Using Quantum ESPRESSO 7.5 with PBE, I calculated the volume per atom and density of 12 crystals of space group P4/mmm, as listed below. Unlike the other columns, the mean atomic mass came from the formula alone.

```
crystal      volume per atom (Å³)  mean atomic mass (u)  density (g/cm³)
HfV3                         15.7                    83             8.77
NbAlPb2O6                    12.6                    63             8.34
MnFe3                        11.2                    56             8.22
MnFe5CoNi                    11.6                    56             8.09
Zr2AuBiO6                    14.0                    68             8.09
Nb2CN                        11.0                    53             7.96
La2VFeO6                     11.9                    48             6.72
Zn4Bi2S                      25.6                   102             6.59
Ba4Ti5PbO15                  12.9                    49             6.37
LiZr2SbO6                    13.9                    41             4.85
LiScCu2O4                    10.5                    30             4.80
MgVPI                        21.5                    58             4.51
```

- There was a general tendency for a larger volume per atom to go with a higher mean atomic mass.
- LiZr2SbO6 and MnFe3 did not fit this. The volume per atom of LiZr2SbO6 was larger (13.9 Å³ against 11.2 Å³), but its mean atomic mass was lower, 41 u against 56 u.
- Zn4Bi2S had the largest volume per atom in the table (25.6 Å³), and LiScCu2O4 had the smallest volume per atom (10.5 Å³).